Volume per atom, elastic constant C12 and Poisson's ratio for a set of crystals of space group Fm-3m

For 18 crystals of space group Fm-3m, the volume per atom, elastic constant C12 and Poisson's ratio below were calculated with PET-OMat-S in UPET.

```
crystal     volume per atom (Å³)  C12 (GPa)  Poisson's ratio
Rb2SiF6                   17.692      13.30            0.318
Rb2TaCl6                  30.441       9.66            0.300
RbKCd2F6                  18.051      30.96            0.324
NiCu7                     11.625     133.08            0.337
Ba2TaAlO6                 13.059     125.55            0.267
Zn6Mo                     16.423      64.37            0.251
GaRu3                     14.191     217.95            0.387
Mn3Al                     11.940      94.06            0.234
FeAu7                     17.432     131.07            0.451
Rb2PtCl6                  29.752       9.03            0.266
Rb2KAlF6                  17.149      18.67            0.288
La2TiFeO6                 12.024      89.75            0.289
Cs2AgSbBr6                36.816      18.30            0.351
CoWPb2O6                  13.207     116.17            0.345
FeNi6Pt                   11.616     146.07            0.284
MnCo6O8                   10.417     106.16            0.315
Rb2WBr6                   35.190       7.13            0.292
GaPb3                     29.556      37.13            0.448
```

Where the elastic constant C12 is higher, the volume per atom tends to be smaller. GaRu3 breaks this tendency: its elastic constant C12 is higher than that of MnCo6O8 (217.95 GPa against 106.16 GPa), yet its volume per atom is larger (14.191 Å³ against 10.417 Å³).

The 4 crystals that contain oxygen have a mean volume per atom of 12.177 Å³, the others one of 21.277 Å³. The volume per atom ranges from 10.417 Å³ for MnCo6O8 to 36.816 Å³ for Cs2AgSbBr6.